**A computational survey of band gaps in crystals that contain gallium**

Using PBE within GPAW, we calculated the band gaps of 12 crystals that contain gallium. The results are collected in the table. The crystal structures were relaxed beforehand with PBEsol. The mean atomic mass requires no calculation and is obtained from the chemical formula.

| crystal | band gap (eV) | mean atomic mass (u) |
|---|---|---|
| GaB3P2N2 (P3m1) | 0.58 | 24.01 |
| Al2GaN3 (P-3m1) | 2.89 | 27.62 |
| Al2GaInO6 (P-6m2) | 2.07 | 33.45 |
| AlGa4InN6 (P3m1) | 1.09 | 42.06 |
| AlGa3P4 (P-43m) | 1.67 | 45.01 |
| GaCd2AgO4 (P2/m) | 0.00 | 58.30 |
| NbGa2Ni9 (P4/mmm) | 0.00 | 63.38 |
| Ga4SbAs2P (Pmm2) | 0.31 | 72.68 |
| AlGaInAs3 (C222_1) | 0.62 | 72.72 |
| GaAgHg2O4 (P2/m) | 0.00 | 80.35 |
| Ga2SbAs (R3m) | 0.00 | 84.03 |
| GaRu2 (P6/mmm) | 0.00 | 90.62 |

In general, the band gap is smaller where the mean atomic mass is higher, although the relation is not strict. This tendency is not without exceptions. Although AlGa3P4 has the higher mean atomic mass (45.01 u against 24.01 u for GaB3P2N2), its band gap of 1.67 eV is larger than that of GaB3P2N2, 0.58 eV. The 5 crystals that contain aluminium have a mean band gap of 1.67 eV, compared with 0.13 eV for the remaining entries. Whether all of these crystals can actually be made is not determined by calculations of this type, and some exist only in theory.